Crystals that contain selenium: transverse speed of sound, longitudinal speed of sound and shear modulus

For 13 crystals that contain selenium, the transverse speed of sound, longitudinal speed of sound and shear modulus were calculated with PET-OMat-S using UPET, and the results are collected in the table below.

```
crystal              transverse speed of sound (km/s)  longitudinal speed of sound (km/s)  shear modulus (GPa)
CdPbSeS (Cm)                                    1.011                                 2.3                  6.0
Hg2SnTe2Se (P-3m1)                              1.142                                 2.6                 10.7
Rb4MoSe3S (R3m)                                 1.366                                 2.4                  6.5
Cd6Te5Se (Cm)                                   1.552                                 3.1                 13.2
In2CdSe4 (spinel)                               1.591                                 3.5                 14.2
Cd4HgSe4S (R3m)                                 1.644                                 3.4                 15.3
MgZn3Cd4Te5Se3 (Pm)                             1.804                                 3.5                 16.9
ZnAg2SiSe4 (I-4)                                1.830                                 3.8                 17.4
Mg5Hg3Se4S4 (R3m)                               1.851                                 3.9                 15.7
MgSnTeSe (R3m)                                  1.944                                 3.5                 20.0
ZnSe (P4_2/mnm)                                 2.007                                 4.0                 19.4
MgZn3Se4 (Pm-3m)                                2.561                                 4.7                 36.9
Al2CuAsSe2 (I-4m2)                              2.726                                 5.0                 31.9
```

Crystals with a higher transverse speed of sound tend to have a higher shear modulus as well, although the trend is not perfect. The trend does not hold everywhere. Compare Rb4MoSe3S and Hg2SnTe2Se, with a transverse speed of sound of 1.366 km/s and 1.142 km/s respectively. Although Rb4MoSe3S has the higher transverse speed of sound, its shear modulus of 6.5 GPa is lower than the 10.7 GPa found for Hg2SnTe2Se.